In this example we look at 14 crystals of space group C2/m. For each of them the table gives the volume per atom and transverse speed of sound, all calculated with SevenNet-0 using SevenNet.

```
crystal	volume per atom (Å³)	transverse speed of sound (km/s)
Sn6Te5Se	32.03	1.8
Cd2Pb3Se5	27.51	1.7
CaCu2Sn2	21.64	1.5
TiTa2Al9	15.96	2.1
Al5Ni3Cu2	13.28	2.6
Al5Ni4Cu	13.25	2.9
MgZn2SnO4	12.15	2.3
Zr3HfN4	12.15	3.4
HfTi2TaO8	11.61	3.4
ZrNbW2C4	11.30	2.6
Fe3Ni4	11.02	2.1
SiGeSn2O8	10.68	4.2
HfTi6N7	9.94	4.4
Mg5CuO6	9.70	4.7
```

Of all the crystals listed, Mg5CuO6 has the highest transverse speed of sound (4.7 km/s) and CaCu2Sn2 the lowest (1.5 km/s). In most cases, the crystal with the higher transverse speed of sound of a pair is also the one whose volume per atom is smaller, so one property tends to fall as the other rises. An exception can be found in Al5Ni4Cu and Fe3Ni4. With 2.9 km/s, Al5Ni4Cu has a higher transverse speed of sound than Fe3Ni4 with 2.1 km/s, yet its volume per atom (13.25 Å³) is larger than the volume per atom of Fe3Ni4 (11.02 Å³).